Calculated ionisation energy and electron affinity for films that contain aluminium

Here are 9 films that contain aluminium with their ionisation energy and electron affinity. These values come from PBE calculations run in GPAW 26.7.0. The crystal structures were relaxed beforehand with PBEsol, not with the method used for these values.

```
crystal               crystal structure                    film  ionisation energy (eV)  electron affinity (eV)
AlIn2Sb3(11-20)                    P3m1                   4.5 Å                     4.7                   3.461
Al2BiAs(11-20)                     P3m1                   8.5 Å                     4.6                   3.522
AlGaSbP(11-20)                      R3m                   6.1 Å                     5.0                   4.943
Al4Ga2Bi3Sb3(11-20)                   –  9 Å, Bi at the surface                     4.3                   3.804
Al2GaAsP2(100)                     Imm2                  11.7 Å                     5.5                   4.332
Al3In3SbAs3P2(10-10)               P31m                  18.6 Å                     4.8                   3.727
Sc2AlN3(10-10)                    P-3m1                  10.7 Å                     3.9                   2.947
AlGa4InAs2P4(010)                    Cm                  17.8 Å                     5.1                   4.261
Al2SbAs(11-20)                     P3m1                   8.4 Å                     5.0                   3.635
```

As a rough rule, crystals with a larger electron affinity here also tend to have a higher ionisation energy, though not in every case. Compare Al4Ga2Bi3Sb3(11-20) with AlIn2Sb3(11-20). Although Al4Ga2Bi3Sb3(11-20) has the larger electron affinity, 3.804 eV against 3.461 eV, its ionisation energy of 4.3 eV is lower than that of AlIn2Sb3(11-20), 4.7 eV. If you take the 4 entries that contain phosphorus, their ionisation energy averages 5.1 eV. For the others the average is 4.5 eV.